Overview of point defects in crystals that contain magnesium with calculated distance to the site's neighbours, density of states near the Fermi level and change in volume per atom

The table lists the distance to the site's neighbours, density of states near the Fermi level and change in volume per atom of 11 point defects in crystals that contain magnesium, calculated with PBEsol in VASP 6.6.1.

```
crystal  crystal structure                                                             defect  mean distance to neighbours (Å)  DOS within 0.4 eV of the Fermi level (states/eV per atom)  change in volume (%)
NaMg4Sc              F-43m                                         Ta-doped, cell of 24 atoms                             3.40                                                       0.83                −3.194
GdMgNi4              F-43m                                         Cu-doped, cell of 24 atoms                             2.46                                                       0.81                 0.503
SrMg2             P6_3/mmc                                         Ca-doped, cell of 36 atoms                             3.74                                                       0.73                −0.780
Mg                     hcp                                                           6.25% Si                             3.08                                                       0.39                −3.402
MgTl             CsCl type                                                           12.5% Sn                             3.15                                                       0.39                −0.694
MgCu2O3               Pmmn                                                            16.7% N                             2.06                                                       0.37                −0.559
MgGaAu               P-62m                                                           11.1% In                             2.83                                                       0.30                 1.832
Mg3Ag13               P4mm                                         In-doped, cell of 32 atoms                             2.94                                                       0.25                 1.049
MgAuSb               I-4m2  Te-doped, −2% biaxial strain in the (001) plane, cell of 24 atoms                             2.87                                                       0.23                 1.087
MgNiH2              P4/mmm                      25% Zn, +1% biaxial strain in the (001) plane                             1.88                                                       0.18                 5.705
Mg3CuO4              Pm-3m                                         Ga-doped, cell of 32 atoms                             2.00                                                       0.14                 1.075
```

The table shows a tendency for the change in volume per atom to decrease as the density of states near the Fermi level increases. Counter to this tendency, the change in volume per atom of Cu-doped GdMgNi4 (0.503 %) is larger than that of Mg with 6.25% Si (−3.402 %), even though the density of states near the Fermi level of Cu-doped GdMgNi4 is higher (0.81 states/eV per atom vs 0.39 states/eV per atom). Ga-doped Mg3CuO4 marks the lower end of the density of states near the Fermi level values with 0.14 states/eV per atom, and Ta-doped NaMg4Sc the upper end with 0.83 states/eV per atom.